**Crystals of space group P-6m2: elastic constant C12, volume per atom, Poisson's ratio and elastic constant C33**

The following table gives calculated values for the elastic constant C12, volume per atom, Poisson's ratio and elastic constant C33 of 7 crystals of space group P-6m2. All values come from PET-MAD-S 1.6 calculations performed in UPET.

| crystal | C12 (GPa) | volume per atom (Å³) | Poisson's ratio | C33 (GPa) |
|---|---|---|---|---|
| TaMo3As4 | 85.51 | 16.501 | 0.2121 | 410.7 |
| LaPtSb | 114.11 | 25.527 | 0.3506 | 100.0 |
| ZrTaN2 | 126.49 | 11.198 | 0.1893 | 519.2 |
| HfAlN2F | 173.78 | 11.299 | 0.3375 | 646.6 |
| NbRuGe | 202.16 | 15.443 | 0.3522 | 319.1 |
| TaRuGe | 248.86 | 15.260 | 0.3822 | 330.4 |
| VRuGe | 261.21 | 13.955 | 0.3897 | 367.7 |

- The extremes of the elastic constant C12 in this set are VRuGe, at 261.21 GPa, and TaMo3As4, at 85.51 GPa, the former being the highest and the latter the lowest.
- A higher elastic constant C12 is usually accompanied by a higher Poisson's ratio in this table.
- Not every pair follows the trend. ZrTaN2, whose elastic constant C12 is higher than that of TaMo3As4 (126.49 GPa versus 85.51 GPa), has a Poisson's ratio of 0.1893, which is lower than the 0.2121 found for TaMo3As4.
- The sequence VRuGe 261.21 GPa, NbRuGe 202.16 GPa, TaRuGe 248.86 GPa shows no steady trend in the elastic constant C12 down the group.
- Averaged over the 3 crystals that contain germanium, the elastic constant C12 is 237.41 GPa. For the remaining crystals the average is 124.97 GPa.